Calculated density and volume per atom for crystals that contain carbon

This table holds calculated density and volume per atom for 14 crystals that contain carbon. The method is r2SCAN, and the program is the unnamed code. The mean atomic mass is read off the formula. It is not an output of the calculations.

```
crystal             mean atomic mass (u)  density (g/cm³)  volume per atom (Å³)
TaCr3CN3 (P3m1)                    48.87            9.149                  8.87
TaWCN (P-6m2)                      97.70           15.191                 10.68
Ti2TaNbC4 (P4/mmm)                 52.20            8.105                 10.70
TiTa2C3 (P-3m1)                    74.30           11.415                 10.81
TaMoC2 (P-6m2)                     75.23           11.473                 10.89
TaNb4C2N3 (P-6m2)                  61.86            9.247                 11.11
HfTaNb2C4 (P4/mmm)                 74.16           10.730                 11.48
WMoSi2C4 (P3m1)                    48.00            6.941                 11.48
TaSiC2 (P3m1)                      58.26            7.897                 12.25
Zr3HfC4 (Pm-3m)                    62.53            8.033                 12.93
CaZrC4 (P-1)                       29.89            3.792                 13.09
TiAlMoC (P-3m1)                    45.70            5.628                 13.48
Si9GeC4 (Cm)                       26.67            3.120                 14.20
K4HfCS6 (Imm2)                     44.94            2.583                 28.89
```

Crystals with a higher mean atomic mass mostly have a higher density too. Compare TaSiC2 and TaCr3CN3. The mean atomic mass of TaSiC2 is higher, 58.26 u against 48.87 u, but its density is lower: 7.897 g/cm³ against 9.149 g/cm³. The atoms of TaSiC2 are heavier, yet TaSiC2 is the less dense of the two. The reason is volume: each atom takes up 12.25 Å³ in TaSiC2, against 8.87 Å³ in TaCr3CN3. Density is mean atomic mass over volume per atom, so the extra room outweighs the extra mass. Split the table: 8 crystals contain tantalum. Their mean density is 10.401 g/cm³, against 5.016 g/cm³ for the rest. The density ranges from 2.583 g/cm³ for K4HfCS6 up to 15.191 g/cm³ for TaWCN.